The table lists the density, c/a ratio and lattice parameter a of 14 crystals of the CdI2 type, calculated with r2SCAN+rVV10 in the unnamed plane-wave code.

| crystal | density (g/cm³) | c/a | a (Å) |
|---|---|---|---|
| CeO2 | 5.8 | 1.23 | 3.59 |
| PtS2 | 7.7 | 1.44 | 3.55 |
| HfO2 | 8.5 | 1.41 | 3.23 |
| PtSe2 | 9.2 | 1.41 | 3.73 |
| TiS2 | 3.2 | 1.68 | 3.41 |
| SnS2 | 4.4 | 1.63 | 3.66 |
| CoBr2 | 5.0 | 1.64 | 3.72 |
| PbO2 | 9.2 | 1.29 | 3.37 |
| TaS2 | 7.0 | 1.77 | 3.37 |
| ZrS2 | 3.8 | 1.59 | 3.67 |
| SnSe2 | 5.8 | 1.63 | 3.83 |
| SiO2 | 3.6 | 1.70 | 2.67 |
| TiTe2 | 6.2 | 1.75 | 3.78 |
| PbI2 | 6.0 | 1.55 | 4.56 |

The largest lattice parameter a belongs to PbI2 (4.56 Å), the smallest lattice parameter a to SiO2 (2.67 Å). No clear connection between the lattice parameter a and the density can be seen here. Of the crystals in the table, 4 contain oxygen. Their mean lattice parameter a is 3.21 Å, against 3.73 Å for the remaining ones.